**Calculated minimum optical phonon frequency and product of resistivity and mean free path for crystals of space group Amm2**

The table holds calculated minimum optical phonon frequency and product of resistivity and mean free path. It covers 11 crystals of space group Amm2. The calculations used PBEsol in the unnamed plane-wave code.

| crystal | min. optical phonon at Γ (cm⁻¹) | resistivity × mean free path (×10⁻¹⁶ Ω m²) |
|---|---|---|
| ZrW2MoN2 | −30.5 | 19.207 |
| La2InSi | 80.1 | 19.026 |
| La2AlSi | 89.1 | 17.006 |
| TiNbAl4 | 193.4 | 15.509 |
| ZrHf2TiN2 | 43.3 | 14.827 |
| Hf2TiMoN2 | −35.8 | 14.779 |
| TiTaAl4 | 168.0 | 13.696 |
| TaW2CN2 | 126.1 | 13.076 |
| ZrTi2WN2 | −53.8 | 13.026 |
| ZrNbW2N2 | −36.8 | 11.307 |
| Al3NiCuPt | 106.5 | 9.526 |

The highest minimum optical phonon frequency belongs to TiNbAl4, at 193.4 cm⁻¹. The lowest minimum optical phonon frequency belongs to ZrTi2WN2, at −53.8 cm⁻¹. In this table the minimum optical phonon frequency and the product of resistivity and mean free path show no clear relation. In this table a negative frequency stands for an imaginary one. An imaginary frequency means the structure is not stable in this form.